In this round I calculated Young's modulus, formation energy and bulk modulus for 9 crystals that contain silver using the unnamed plane-wave code with r2SCAN, and I list the values here.

| crystal | Young's modulus (GPa) | formation energy (eV/atom) | bulk modulus (GPa) |
|---|---|---|---|
| K2InAgCl6 (Fm-3m) | 28 | −1.60 | 31.59 |
| InAg2Au (P-6m2) | 59 | 0.01 | 89.92 |
| Ga2CuAgSe4 (I-4) | 64 | −0.55 | 63.58 |
| Na3Ag2Cl5 (Immm) | 37 | −1.51 | 35.28 |
| AgPtW2 (Pmm2) | 233 | 0.27 | 261.19 |
| AgSbO3 (Fd-3m) | 192 | −1.15 | 148.82 |
| ZrAg (P4/nmm) | 134 | −0.13 | 115.16 |
| BaZrAg2Te4 (Cmm2) | 26 | −0.88 | 21.41 |
| ZnAg2SnS4 (I-4) | 47 | −0.52 | 61.63 |

I find the highest bulk modulus for AgPtW2, at 261.19 GPa, and the lowest bulk modulus for BaZrAg2Te4, at 21.41 GPa. As far as I can see, the Young's modulus tends to follow the bulk modulus: where the bulk modulus is higher, the Young's modulus is usually higher too. The trend does not hold for InAg2Au and Ga2CuAgSe4. Although the bulk modulus of InAg2Au is higher (89.92 GPa compared with 63.58 GPa), its Young's modulus of 59 GPa is lower than the 64 GPa of Ga2CuAgSe4.